# Calculated density, mean nearest-neighbour distance and lattice parameter c of crystals of space group Pmm2 that contain arsenic

We calculate the density, mean nearest-neighbour distance and lattice parameter c of 6 crystals of space group Pmm2 that contain arsenic. We use optB88-vdW and run the calculations in SIESTA. The table below shows the results. The formula fixes the mean atomic mass. The calculations do not produce it.

```json
[
  {"crystal": "AlInAsP", "density (g/cm³)": 4.074, "mean nearest-neighbour distance (Å)": 2.4912, "c (Å)": 5.881, "mean atomic mass (u)": 61.9},
  {"crystal": "AlIn5As4P2", "density (g/cm³)": 4.817, "mean nearest-neighbour distance (Å)": 2.5728, "c (Å)": 6.048, "mean atomic mass (u)": 80.2},
  {"crystal": "AlIn5As4N2", "density (g/cm³)": 5.494, "mean nearest-neighbour distance (Å)": 2.3368, "c (Å)": 5.673, "mean atomic mass (u)": 77.4},
  {"crystal": "AlInAsN", "density (g/cm³)": 4.997, "mean nearest-neighbour distance (Å)": 2.1791, "c (Å)": 5.517, "mean atomic mass (u)": 57.7},
  {"crystal": "AlInSbAs", "density (g/cm³)": 4.679, "mean nearest-neighbour distance (Å)": 2.6291, "c (Å)": 6.229, "mean atomic mass (u)": 84.6},
  {"crystal": "AlIn5Sb2As4", "density (g/cm³)": 5.125, "mean nearest-neighbour distance (Å)": 2.6538, "c (Å)": 6.270, "mean atomic mass (u)": 95.4}
]
```

At the top of the lattice parameter c scale stands AlIn5Sb2As4, with 6.270 Å. At the bottom stands AlInAsN, with 5.517 Å. Rank the crystals by lattice parameter c. The ranking by mean nearest-neighbour distance is exactly the same.